Exercise: maximum gap near the Fermi level and distance to the site's neighbours for point defects in crystals that contain sulfur

The table lists the maximum gap near the Fermi level and distance to the site's neighbours of 17 point defects in crystals that contain sulfur. All values were calculated with PBEsol in the unnamed code.

```json
[
  {"crystal": "SrS", "crystal structure": "rock salt", "defect": "Se-doped, cell of 54 atoms", "max. gap near the Fermi level (eV)": 2.3, "mean distance to neighbours (Å)": 3.0375},
  {"crystal": "MgZn4Se4S", "crystal structure": "R3m", "defect": "Bi-doped, cell of 30 atoms", "max. gap near the Fermi level (eV)": 1.3, "mean distance to neighbours (Å)": 2.8256},
  {"crystal": "Ge2SeS", "crystal structure": "–", "defect": "Bi-doped, sheet, cell of 32 atoms", "max. gap near the Fermi level (eV)": 0.8, "mean distance to neighbours (Å)": 2.8245},
  {"crystal": "Mg2SeS", "crystal structure": "C2/m", "defect": "Br-doped, −2.4% biaxial strain in the (11-20) plane, cell of 36 atoms", "max. gap near the Fermi level (eV)": 1.7, "mean distance to neighbours (Å)": 2.7887},
  {"crystal": "Mo4Te4SeS3", "crystal structure": "–", "defect": "Ta-doped, sheet, cell of 48 atoms", "max. gap near the Fermi level (eV)": 1.1, "mean distance to neighbours (Å)": 2.6153},
  {"crystal": "Mg2ZnSe2S", "crystal structure": "Cmc2_1", "defect": "Hg-doped, cell of 48 atoms", "max. gap near the Fermi level (eV)": 2.2, "mean distance to neighbours (Å)": 2.5801},
  {"crystal": "Y2CdS4", "crystal structure": "spinel", "defect": "In-doped, cell of 28 atoms", "max. gap near the Fermi level (eV)": 0.7, "mean distance to neighbours (Å)": 2.5540},
  {"crystal": "SnS2", "crystal structure": "Fd-3m", "defect": "Se-doped, cell of 24 atoms", "max. gap near the Fermi level (eV)": 0.8, "mean distance to neighbours (Å)": 2.5243},
  {"crystal": "ZnGa2S4", "crystal structure": "I-4", "defect": "Cl-doped, cell of 35 atoms", "max. gap near the Fermi level (eV)": 1.8, "mean distance to neighbours (Å)": 2.5069},
  {"crystal": "Mg2Zn2BeS5", "crystal structure": "R3m", "defect": "Cl-doped, cell of 40 atoms", "max. gap near the Fermi level (eV)": 2.5, "mean distance to neighbours (Å)": 2.4538},
  {"crystal": "CuSbS2", "crystal structure": "Pnma", "defect": "Pt-doped, cell of 32 atoms", "max. gap near the Fermi level (eV)": 0.3, "mean distance to neighbours (Å)": 2.4440},
  {"crystal": "Zn2SeS", "crystal structure": "P3m1", "defect": "Li-doped, cell of 36 atoms", "max. gap near the Fermi level (eV)": 1.7, "mean distance to neighbours (Å)": 2.4104},
  {"crystal": "Ag5PS4Cl2", "crystal structure": "Amm2", "defect": "As-doped, cell of 36 atoms", "max. gap near the Fermi level (eV)": 0.8, "mean distance to neighbours (Å)": 2.2545},
  {"crystal": "SrCu2SiS4", "crystal structure": "I-42m", "defect": "Ge-doped, cell of 32 atoms", "max. gap near the Fermi level (eV)": 1.0, "mean distance to neighbours (Å)": 2.2178},
  {"crystal": "MgZnCd2S4", "crystal structure": "P3m1", "defect": "B-doped, cell of 32 atoms", "max. gap near the Fermi level (eV)": 1.5, "mean distance to neighbours (Å)": 1.9687},
  {"crystal": "ZnS", "crystal structure": "zinc blende", "defect": "N-doped, cell of 32 atoms", "max. gap near the Fermi level (eV)": 2.0, "mean distance to neighbours (Å)": 1.9441},
  {"crystal": "AgCSN", "crystal structure": "C2/c", "defect": "Se-doped, cell of 32 atoms", "max. gap near the Fermi level (eV)": 2.2, "mean distance to neighbours (Å)": 1.8050}
]
```

Sort the crystals by distance to the site's neighbours. The maximum gap near the Fermi level then rises and falls without a clear trend. Split the table in two. The 7 crystals that contain zinc have a mean maximum gap near the Fermi level of 1.9 eV. The rest have 1.2 eV.